### Results for films with (110) faces: electron affinity, mean nearest-neighbour distance and band gap

What follows is a table of 8 films with (110) faces together with their electron affinity, mean nearest-neighbour distance and band gap, each value calculated with PBEsol in Quantum ESPRESSO.

```
crystal       crystal structure                   film  electron affinity (eV)  mean nearest-neighbour distance (Å)  band gap (eV)
SiO2(110)                C222_1                  8.7 Å                   3.110                               1.6198            5.1
ZrTiO4(110)                C2/m                 10.9 Å                   4.041                               1.8986            3.2
ZrO2(110)              I4_1/amd                  8.5 Å                   2.740                               1.9843            3.6
GaAlN2(110)              P4/mmm                 10.3 Å                   3.728                               2.0480            0.7
InN(110)            zinc blende                  8.8 Å                   4.797                               2.1107            0.4
GaP(110)            zinc blende                 15.4 Å                   4.301                               2.3402            1.0
Al2AsP(110)                   –  8 Å, P at the surface                   4.420                               2.3716            1.1
GaAgTe2(110)              I-42d                  4.5 Å                   3.778                               2.5834            1.8
```

Of the crystals in the table, InN(110) has the largest electron affinity, at 4.797 eV, and ZrO2(110) the smallest electron affinity, at 2.740 eV. In general, a larger band gap goes along with a smaller electron affinity in these crystals, with some exceptions. The tendency does not hold for ZrTiO4(110) and GaAlN2(110). Here the crystal with the larger band gap is ZrTiO4(110) (3.2 eV against 0.7 eV), but the electron affinity of ZrTiO4(110) (4.041 eV) is larger than that of GaAlN2(110) (3.728 eV). If the crystals that contain oxygen are taken separately, their 3 values of electron affinity average 3.297 eV, whereas the others average 4.205 eV.